Calculated band gaps for 12 crystals with the cubic perovskite structure. Method: rSCAN. Code: Quantum ESPRESSO. Relaxation was done separately, with r2SCAN. Mean atomic mass here is a formula value, not an output of the runs.

```
crystal  band gap (eV)  mean atomic mass (u)
KZnF3            4.849                  32.3
CaHfO3           4.039                  53.3
BaZrO3           3.753                  55.3
YAlO3            3.425                  32.8
SrTiO3           2.365                  36.7
BaTiO3           2.269                  46.6
KTaO3            2.261                  53.6
CsCdCl3          2.259                  70.3
CsNbO3           1.703                  54.8
RbCdBr3          1.182                  87.5
CsCdBr3          1.130                  97.0
CsNbS3           0.000                  64.4
```

Where the band gap is larger, the mean atomic mass is mostly lower. BaZrO3 is an exception with respect to BaTiO3. Its band gap is larger (3.753 eV against 2.269 eV), but its mean atomic mass is higher (55.3 u against 46.6 u). Mean band gap for the 4 crystals that contain caesium: 1.273 eV. For the rest: 3.018 eV. For band gap, KZnF3 is at the top with 4.849 eV and CsNbS3 at the bottom with 0.000 eV.